### Computed maximum shift of a host atom and outward shift of the neighbours for a set of point defects in crystals that contain strontium

For 12 point defects in crystals that contain strontium, the maximum shift of a host atom and outward shift of the neighbours were calculated with MACE-MPA-0+D3(BJ), using MACE 0.3.16. The results are gathered in the table below.

| crystal | crystal structure | defect | max. shift of a host atom (Å) | mean outward shift of neighbours (Å) |
|---|---|---|---|---|
| Sr4CdHgGe2 | R-3m | Sr vacancy (next to 3 Cd, 4 Ge and 1 Hg), cell of 31 atoms | 1.354 | -0.6 |
| Sr2HfO4 | P4_2/ncm | O vacancy (site 3 of 3), cell of 27 atoms | 0.100 | 0.0 |
| Ba2Sr2RuMoO8 | Amm2 | Ba vacancy (site 1 of 2), cell of 27 atoms | 0.160 | 0.1 |
| Sr3As2O8 | R-3m | O vacancy (2-fold site), cell of 51 atoms | 0.295 | -0.3 |
| SrMgTeSe | R3m | Mg vacancy, cell of 27 atoms | 0.183 | 0.1 |
| Sr2HfSnO6 | I4/m | Sr vacancy, cell of 29 atoms | 0.256 | 0.1 |
| Sr3GeO5 | P-43m | Ge vacancy, cell of 35 atoms | 0.272 | 0.3 |
| SrCaTeS | R3m | S-on-Te antisite, cell of 28 atoms | 0.190 | -0.2 |
| SrCaSi | Pnma | Sr vacancy, cell of 23 atoms | 0.258 | 0.0 |
| BaSrHfTiO6 | F-43m | Sr-on-Hf antisite, cell of 40 atoms | 0.634 | 0.2 |
| BaSrTi2O6 | P4mm | O vacancy (site 1 of 4), cell of 29 atoms | 0.175 | 0.1 |
| BaSrZrTiO6 | F-43m | O vacancy, cell of 29 atoms | 0.149 | 0.1 |

The maximum shift of a host atom ranges from 0.100 Å for the O vacancy in Sr2HfO4 to 1.354 Å for the Sr vacancy in Sr4CdHgGe2. In this table the outward shift of the neighbours and the maximum shift of a host atom show no clear relation to each other.